**Maximum shift of a host atom and outward shift of the neighbours in point defects in crystals that contain strontium, computed values**

Using the unnamed code with PBEsol, maximum shift of a host atom and outward shift of the neighbours were calculated for 20 point defects in crystals that contain strontium. The table gives the results.

| crystal | crystal structure | defect | max. shift of a host atom (Å) | mean outward shift of neighbours (Å) |
|---|---|---|---|---|
| Ba3SrMo4O16 | P1 | Mo vacancy (site 3 of 4), cell of 23 atoms | 2.1 | −0.05 |
| SrPtSb | P-6m2 | Sb-on-Pt antisite, +0.75% biaxial strain in the (0001) plane, cell of 24 atoms | 0.6 | 0.10 |
| SrGa2Te2Se2 | Cccm | Ga vacancy, cell of 27 atoms | 0.6 | −0.17 |
| SrW2O6 | C2/m | W vacancy, cell of 26 atoms | 0.5 | 0.14 |
| SrAuSi3 | I4mm | Si vacancy (5-fold site), +0.75% biaxial strain in the (001) plane, cell of 24 atoms | 0.4 | −0.23 |
| Sr2ZnMoO6 | I4/m | O vacancy (6-fold site), cell of 29 atoms | 0.3 | 0.08 |
| SrNiAgAs2 | I-4m2 | Ag vacancy, +2% biaxial strain in the (001) plane, cell of 24 atoms | 0.3 | −0.34 |
| Na2SrCdSb2 | Pmc2_1 | Cd vacancy, cell of 23 atoms | 0.3 | −0.02 |
| SrAu2O4 | I4_1/a | Au vacancy, cell of 27 atoms | 0.3 | 0.18 |
| SrTaNO2 | C2/m | O vacancy (site 4 of 4), cell of 39 atoms | 0.3 | −0.03 |
| SrGeO3 | cubic perovskite | Ge-on-Sr antisite, cell of 40 atoms | 0.3 | 0.01 |
| SrCu2Sb2 | P4/nmm | Cu vacancy (5-fold site), cell of 29 atoms | 0.2 | −0.09 |
| SrCuSb | P6_3/mmc | Sr-on-Sb antisite, cell of 24 atoms | 0.2 | 0.24 |
| SrTi2PbO6 | Pmm2 | O vacancy (site 1 of 4), cell of 39 atoms | 0.2 | 0.20 |
| SrAl2 | cubic Laves | Sr-on-Al antisite, cell of 48 atoms | 0.2 | 0.20 |
| SrW4O12 | Im-3m | O vacancy, cell of 33 atoms | 0.1 | 0.07 |
| SrAg2 | Imma | Ag vacancy, cell of 23 atoms | 0.1 | 0.00 |
| SrGa2NiPt | P4/nmm | Ni-on-Ga antisite (4-fold site), cell of 30 atoms | 0.1 | 0.00 |
| BaSrTa2O6 | P4/mmm | O vacancy (site 2 of 3), cell of 29 atoms | 0.1 | −0.08 |
| SrZnCdAs2 | P3m1 | As-on-Cd antisite, cell of 45 atoms | 0.1 | −0.05 |

At 0.24 Å, the outward shift of the neighbours of the Sr-on-Sb antisite in SrCuSb is the largest in the set, while the Ag vacancy in SrNiAgAs2 sits at the bottom with −0.34 Å. The maximum shift of a host atom and the outward shift of the neighbours do not follow each other in any clear way here.